The table lists the density, volume per atom, density of states near the Fermi level and Fermi velocity of 6 crystals that contain gold. All values were calculated with PW91 in VASP.

| crystal | structure | density (g/cm³) | volume per atom (Å³) | DOS within 0.2 eV of the Fermi level (states/eV per atom) | mean Fermi velocity (×10⁵ m/s) |
|---|---|---|---|---|---|
| AuSn2 | fluorite | 9.17 | 26.2 | 0.6 | 9.21 |
| AuSn | NiAs type | 10.95 | 23.9 | 0.3 | 11.43 |
| MgAu | CsCl type | 10.17 | 18.1 | 0.3 | 13.37 |
| Li2Au | R3m | 6.66 | 17.5 | 0.4 | 8.22 |
| MnAu | CsCl type | 12.62 | 16.6 | 0.7 | 5.63 |
| Li3Au | Fm-3m | 5.76 | 15.7 | 0.3 | 7.25 |

Of all entries, AuSn2 has the largest volume per atom: 26.2 Å³. At the other end is Li3Au, with 15.7 Å³. In most cases a larger volume per atom goes with a higher Fermi velocity. This is a tendency, not a law. Compare AuSn2 and MgAu. The volume per atom of AuSn2 is larger: 26.2 Å³ against 18.1 Å³. But its Fermi velocity is lower: 9.21 ×10⁵ m/s against 13.37 ×10⁵ m/s. Volumes from PW91 tend to be slightly too large. So the densities are slightly too low.